Calculated values of net spin moment per atom and density of states near the Fermi level for 11 films with (111) faces follow. Method: LDA (VWN). Program: FLEUR. All calculations use structures relaxed earlier with PBEsol.

| crystal | crystal structure | film | net moment per atom (μB) | DOS within 0.2 eV of the Fermi level (states/eV per atom) |
|---|---|---|---|---|
| FePd3(111) | Cu3Au type | 6.6 Å | 1.03 | 0.972 |
| Co(111) | fcc | 16.0 Å | 1.60 | 1.059 |
| FeCo3(111) | Cu3Au type | 8.0 Å | 1.84 | 1.113 |
| Ni2Ag3Pt3(111) | – | 9 Å, Pt at the surface | 0.17 | 1.248 |
| Fe7Co2(111) | – | 7 Å, Co at the surface | 2.23 | 1.265 |
| Fe7Ni2(111) | – | 7 Å, Ni at the surface | 2.04 | 1.313 |
| Fe3W(111) | Cu3Au type | 6.2 Å | 0.63 | 1.350 |
| Fe(111) | – | 7 Å, Fe at the surface | 2.22 | 1.361 |
| Fe3Pt(111) | Cu3Au type | 6.4 Å | 2.15 | 1.371 |
| TiAg3(111) | Cu3Au type | 7.1 Å | 0.42 | 1.402 |
| Fe7Ru2(111) | – | 7 Å, Ru at the surface | 1.76 | 1.496 |

The net spin moment per atom ranges from 0.17 μB for Ni2Ag3Pt3(111) to 2.23 μB for Fe7Co2(111). No clear link between net spin moment per atom and density of states near the Fermi level appears here. The net spin moment per atom averages 1.74 μB among the 8 crystals that contain iron and 0.73 μB among the others.